Volume per atom, density and transverse speed of sound of crystals of four elements

The table below lists the volume per atom, density and transverse speed of sound of 14 crystals of four elements, calculated with MACE-MPA-0 in MACE 0.3.16.

| crystal | volume per atom (Å³) | density (g/cm³) | transverse speed of sound (km/s) |
|---|---|---|---|
| CaLi4Se2I2 (P4/mmm) | 27.510 | 3.2 | 1.753 |
| Rb2KAuO (P4/mmm) | 32.565 | 4.3 | 1.519 |
| Al3B2Sb4As (Imm2) | 23.718 | 4.7 | 2.221 |
| Ga3In3As4P2 (C222) | 25.694 | 4.9 | 2.353 |
| Mg2HfTiO6 (R3) | 11.212 | 5.5 | 3.788 |
| Sr2NbRuO6 (C2/m) | 13.066 | 5.9 | 2.811 |
| TiPtSn2Se8 (C2/m) | 25.942 | 5.9 | 1.520 |
| RbLiTa2O6 (Pmm2) | 13.273 | 6.9 | 3.314 |
| BaHf2SnO6 (P4/mmm) | 14.570 | 8.1 | 3.093 |
| ZrHfNbN3 (Imm2) | 11.668 | 9.6 | 3.207 |
| NiPt2RuSi4 (Pm) | 14.240 | 9.7 | 2.833 |
| TiNbW3N5 (P3m1) | 10.011 | 12.6 | 3.788 |
| Al3Cu3AgPt5 (P2/m) | 14.278 | 13.1 | 2.303 |
| CoIr5Si2Ge (Pm) | 13.729 | 15.4 | 2.146 |

Of the crystals in the table, 3 contain hafnium. Their mean transverse speed of sound is 3.363 km/s, against 2.415 km/s for the others. In general, the higher the transverse speed of sound, the smaller the volume per atom, although the trend is not strict. An exception: Ga3In3As4P2 has a higher transverse speed of sound than CoIr5Si2Ge (2.353 km/s and 2.146 km/s), but the volume per atom of Ga3In3As4P2, 25.694 Å³, is larger than that of CoIr5Si2Ge, 13.729 Å³.